Computed elastic constant C11, elastic constant C13 and Fermi velocity for crystals of two elements

The table lists the elastic constant C11, elastic constant C13 and Fermi velocity of 17 crystals of two elements, calculated with PBEsol in the unnamed code.

```
crystal           C11 (GPa)  C13 (GPa)  mean Fermi velocity (×10⁵ m/s)
IrPb (NiAs type)        171     131.40                             5.8
AlAg2 (I4/mmm)          120     104.26                            12.1
AgRu3 (P4/mmm)          456     189.78                             3.7
CuMo (R-3m)             291     102.89                             5.8
RuW (WC type)           507     185.31                             5.2
WAs2 (I4/mmm)           191      64.41                             5.6
AlRu (NiAs type)        325     157.75                             5.7
NaHg2 (P6/mmm)           66      16.78                             9.5
CaCu2 (I4/mmm)           85      38.98                             5.6
TaMo2 (P-3m1)           400     201.11                             7.4
LiCu2 (P6/mmm)          160      25.60                             9.9
CuRu3 (P-6m2)           518     158.76                             5.2
TiCu (R-3m)             159      87.74                             3.4
Al2Co (I4/mmm)          186     117.53                             3.3
AlMo (R-3m)             250     101.26                             5.8
LiHf2 (I4/mmm)          148      40.73                             4.2
AuSi (NiAs type)        150      87.66                             8.6
```

- A higher elastic constant C11 is, for most entries, accompanied by a higher elastic constant C13.
- The trend does not hold for WAs2 and AlAg2. Although the elastic constant C11 of WAs2, 191 GPa, is higher than that of AlAg2, 120 GPa, the elastic constant C13 of WAs2 (64.41 GPa) is lower than that of AlAg2 (104.26 GPa).
- Separating the 4 crystals that contain ruthenium from the others gives mean elastic constants C11 of 452 GPa and 183 GPa, respectively.
- CuRu3 and NaHg2 mark the two ends of the elastic constant C11 range, at 518 GPa and 66 GPa respectively.